The bulk modulus and estimated Vickers hardness shown for the following 7 crystals of four elements were obtained by calculation, with PBEsol as the method and the unnamed code as the code.

```
crystal            bulk modulus (GPa)  estimated Vickers hardness (GPa)
Ga2In2Sb3As (Cm)                49.71                                 4
In6Sb3AsP2 (Pmm2)               51.28                                 4
Al5Ga3Sb4As4 (Cm)               55.45                                 5
Ga6Sb3AsP2 (Pmm2)               63.28                                 6
GaIn2AsP2 (Cc)                  67.72                                 5
Al4GaAsP4 (R3m)                 83.28                                 7
Ga2InAsN2 (P3m1)               108.93                                 7
```

The bulk modulus ranges from 49.71 GPa for Ga2In2Sb3As to 108.93 GPa for Ga2InAsN2. On the whole, the bulk modulus and the estimated Vickers hardness rise together: a higher bulk modulus mostly goes with a higher estimated Vickers hardness. Compare GaIn2AsP2 with Ga6Sb3AsP2: the bulk modulus is 67.72 GPa for GaIn2AsP2 and 63.28 GPa for Ga6Sb3AsP2, so GaIn2AsP2 has the higher bulk modulus. Its estimated Vickers hardness, however, is lower, 5 GPa against 6 GPa. On average, the bulk modulus is 54.93 GPa for the 4 crystals that contain antimony, and 86.64 GPa for the rest.